Here we collect 11 point defects in crystals that contain aluminium and their maximum shift of a host atom and outward shift of the neighbours. Every value was calculated with r2SCAN, using the unnamed plane-wave code.

| crystal | crystal structure | defect | max. shift of a host atom (Å) | mean outward shift of neighbours (Å) |
|---|---|---|---|---|
| Na7Al3O8 | P-1 | Al vacancy (site 1 of 3), cell of 35 atoms | 0.68 | 0.3 |
| Al2In3As5 | R3m | In-on-Al antisite (site 1 of 2), cell of 40 atoms | 0.15 | 0.1 |
| Al2Ga2GeO8 | C2/m | Ga vacancy, cell of 25 atoms | 0.23 | 0.1 |
| Al2In2PN3 | Cm | Al-on-P antisite, cell of 32 atoms | 0.22 | 0.1 |
| ScAl3C3 | P6_3/mmc | C vacancy (3-fold site), cell of 55 atoms | 0.22 | 0.1 |
| Sc4AlN5 | R-3m | N vacancy (site 3 of 3), cell of 39 atoms | 0.06 | 0.1 |
| Ga3AlN4 | C2/m | Ga-on-Al antisite, cell of 32 atoms | 0.04 | 0.0 |
| Ti2AlC | P6_3/mmc | Al-on-Ti antisite, cell of 32 atoms | 0.03 | 0.0 |
| GaAl3As4 | Amm2 | Al-on-Ga antisite, cell of 64 atoms | 0.00 | 0.0 |
| Al2WMo5 | P-4m2 | Mo vacancy (site 1 of 2), cell of 31 atoms | 0.08 | 0.0 |
| AlCu | C2/m | Cu-on-Al antisite (next to 5 Al and 6 Cu), cell of 30 atoms | 0.13 | 0.0 |

The Al vacancy in Na7Al3O8 comes out with the largest maximum shift of a host atom, at 0.68 Å, while the Al-on-Ga antisite in GaAl3As4 has the smallest maximum shift of a host atom, at 0.00 Å. There is a rough trend that the maximum shift of a host atom is larger where the outward shift of the neighbours is larger. The N vacancy in Sc4AlN5 and the Cu-on-Al antisite in AlCu go the other way. Although the outward shift of the neighbours of the N vacancy in Sc4AlN5 (0.1 Å) is larger than that of the Cu-on-Al antisite in AlCu (0.0 Å), the maximum shift of a host atom of the N vacancy in Sc4AlN5 (0.06 Å) is smaller than that of the Cu-on-Al antisite in AlCu (0.13 Å).